Formation energy, elastic constant C33, elastic constant C44 and Young's modulus across crystals that contain cadmium

What follows are the calculated formation energy, elastic constant C33, elastic constant C44 and Young's modulus of 10 crystals that contain cadmium. The method was PET-MAD-S 1.6, and the program was UPET 0.3.1.

```
crystal,structure,formation energy (eV/atom),C33 (GPa),C44 (GPa),Young's modulus (GPa)
CdBi2,I4_122,0.047,45.91,16.75,29
CdAu4,R-3m,-0.038,148.84,19.78,41
Li2MgCd,P6_3/mmc,-0.100,48.82,1.87,16
Cd3HgTe3Se,R3m,-0.513,67.00,10.39,34
TiTl2CdTe4,I-42m,-0.584,50.05,10.73,29
Cd2HgSeS2,P3m1,-0.603,83.79,12.00,41
Zn2Cd2Te3Se,R3m,-0.627,81.24,15.07,48
Zn6CdTe4Se3,R3m,-0.669,98.70,20.51,62
Zn5Cd2Se7,R3m,-0.818,109.92,19.67,62
Zn3CdS4,P3m1,-0.951,134.14,21.75,71
```

Of all the crystals here, CdBi2 has the highest formation energy, at 0.047 eV/atom. Zn3CdS4 has the lowest, at -0.951 eV/atom. Look down the table, and a pattern appears. A higher formation energy generally goes with a lower Young's modulus. CdAu4 and TiTl2CdTe4 go against this tendency. CdAu4 has the higher formation energy, -0.038 eV/atom against -0.584 eV/atom. Yet its Young's modulus is higher, 41 GPa against 29 GPa.